## Maximum gap near the Fermi level and distance to the site's neighbours of point defects in crystals that contain selenium: calculated values

Using VASP and PBEsol, we determined the maximum gap near the Fermi level and distance to the site's neighbours of 12 point defects in crystals that contain selenium. The table summarizes these results.

| crystal | crystal structure | defect | max. gap near the Fermi level (eV) | mean distance to neighbours (Å) |
|---|---|---|---|---|
| WSe2 | – | P-doped, sheet, cell of 36 atoms | 1.61 | 2.4419 |
| ZnHgSeSO8 | Pm | F-doped, cell of 24 atoms | 1.60 | 2.2093 |
| MgZnSe2 | P3m1 | Br-doped, −0.8% biaxial strain in the (0001) plane, cell of 36 atoms | 1.56 | 2.6911 |
| Zn2SeS | Pmn2_1 | Br-doped, cell of 32 atoms | 1.38 | 2.6553 |
| Zn5TeSe2S2 | I-4m2 | 10% Al | 0.98 | 2.3102 |
| In2Se3 | P6_1 | Cl-doped, cell of 30 atoms | 0.85 | 2.8031 |
| Zn3Te2Se | Cm | 5.56% Ga | 0.74 | 2.6553 |
| Sb2Se3 | – | Hg-doped, sheet, cell of 35 atoms | 0.52 | 3.1880 |
| MgPbSe2 | R-3m | Sb-doped, cell of 28 atoms | 0.43 | 2.8504 |
| RbAu3Se2 | P-3m1 | 25% Sb | 0.41 | 2.6161 |
| Se | P3_121 | S-doped, cell of 27 atoms | 0.36 | 2.2813 |
| MgHgSe2 | R3m | P-doped, cell of 28 atoms | 0.30 | 2.4567 |

The distance to the site's neighbours ranged from 2.2093 Å for F-doped ZnHgSeSO8 to 3.1880 Å for Hg-doped Sb2Se3. We found no systematic connection between the distance to the site's neighbours and the maximum gap near the Fermi level here. The 3 crystals that contain sulfur had a mean distance to the site's neighbours of 2.3916 Å, compared with 2.6649 Å for the others.